This table gives calculated values of the band gaps for 9 crystals that contain oxygen. The calculations used PBEsol and were carried out in FLEUR. Prior to these calculations, the structures were relaxed with r2SCAN. The mean atomic mass follows from the formula of each compound and is included for reference, not as a calculated result. Band gaps from PBEsol are, as a rule, somewhat smaller than the measured ones.

| crystal | structure | mean atomic mass (u) | band gap (eV) |
|---|---|---|---|
| ZnRh2O4 | spinel | 48 | 0.818 |
| Zr2TiO6 | P-3m1 | 36 | 1.909 |
| LuTaO4 | Cmmm | 70 | 2.704 |
| Hf3SnO8 | C2/m | 65 | 2.724 |
| ZrHfO4 | P-4m2 | 56 | 4.230 |
| SrO2 | Cmcm | 40 | 2.512 |
| ZrGeO4 | R-3m | 38 | 1.670 |
| Hf3Nb2O10 | I4/mmm | 59 | 0.000 |
| La2CuO4 | I4/mmm | 58 | 0.000 |

The mean atomic mass does not follow the band gap in any recognizable way across the crystals listed.